Listed here are 11 films with (001) faces with their band gap, ionisation energy and electron affinity, all calculated at the PBE+rVV10L level using VASP 6.6.1. All structures were relaxed with PBE before these calculations.

```
crystal        crystal structure                    film  band gap (eV)  ionisation energy (eV)  electron affinity (eV)
MgZnCdO3(001)                  –  9 Å, Cd at the surface            0.2                    4.52                    4.36
TiO2(001)                   Pnma                   9.1 Å            2.4                    6.59                    4.15
HfSnO4(001)                 P2/c                  10.6 Å            2.1                    5.96                    3.84
Ge(001)                 P4_32_12         8.9 Å, H-capped            1.3                    5.14                    3.84
LuTaO4(001)                 P2/c                   5.2 Å            3.2                    6.77                    3.54
ZrSiO4(001)               I4_1/a                   5.3 Å            4.0                    7.36                    3.32
Mg2ZnO3(001)                   –  9 Å, Mg at the surface            1.2                    4.44                    3.20
LuN(001)               rock salt                   7.1 Å            0.4                    3.36                    3.00
TlBr(001)              rock salt                  13.5 Å            2.6                    5.45                    2.84
MgTiN2(001)                 Pnma                   7.1 Å            1.6                    4.42                    2.83
CaMgZnO3(001)                  –  9 Å, Ca at the surface            1.2                    2.97                    1.72
```

The band gap ranges from 0.2 eV for MgZnCdO3(001) to 4.0 eV for ZrSiO4(001). Crystals with a higher ionisation energy tend to have a larger band gap as well. One exception is MgZnCdO3(001), whose ionisation energy of 4.52 eV is higher than the 2.97 eV of CaMgZnO3(001), whilst its band gap, 0.2 eV, is smaller than 1.2 eV. The mean band gap is 0.9 eV for the 3 crystals that contain zinc and 2.2 eV for the others.